## Computed density of states near the Fermi level, change in volume per atom and substitution energy for a set of point defects in crystals that contain hafnium

Here the density of states near the Fermi level, change in volume per atom and substitution energy of 8 point defects in crystals that contain hafnium are shown. Each value was calculated in VASP, with rev-vdW-DF2 as the method.

| crystal | crystal structure | defect | DOS within 0.4 eV of the Fermi level (states/eV per atom) | change in volume (%) | substitution energy (eV) |
|---|---|---|---|---|---|
| ZrHf2Te2Se4 | P3m1 | P-doped, cell of 36 atoms | 0.237 | −1.45 | 1.61 |
| HfWTe3S | P3m1 | In-doped, cell of 24 atoms | 0.347 | 0.92 | 2.81 |
| ZrHfTeSe3 | P3m1 | S-doped, cell of 24 atoms | 0.176 | −1.30 | −1.33 |
| HfTe2 | CdI2 type | Sn-doped, cell of 27 atoms | 0.375 | −1.76 | 2.05 |
| HfTiSe4 | P-3m1 | Al-doped, cell of 24 atoms | 0.275 | −1.26 | 2.33 |
| HfVTe4 | P2/m | Fe-doped, cell of 24 atoms | 0.627 | −0.76 | 1.10 |
| HfTaTe4 | P2/m | I-doped, cell of 24 atoms | 0.454 | 1.16 | −0.38 |
| HfTeSe | P-6m2 | Ta-doped, cell of 24 atoms | 0.560 | −1.68 | 1.71 |

The lowest density of states near the Fermi level in this set, 0.176 states/eV per atom, belongs to S-doped ZrHfTeSe3, and the highest density of states near the Fermi level, 0.627 states/eV per atom, belongs to Fe-doped HfVTe4. The density of states near the Fermi level does not follow the change in volume per atom in any clear way for the crystals listed here. A mean density of states near the Fermi level of 0.312 states/eV per atom is found for the 4 crystals that contain selenium, and one of 0.451 states/eV per atom for all the others.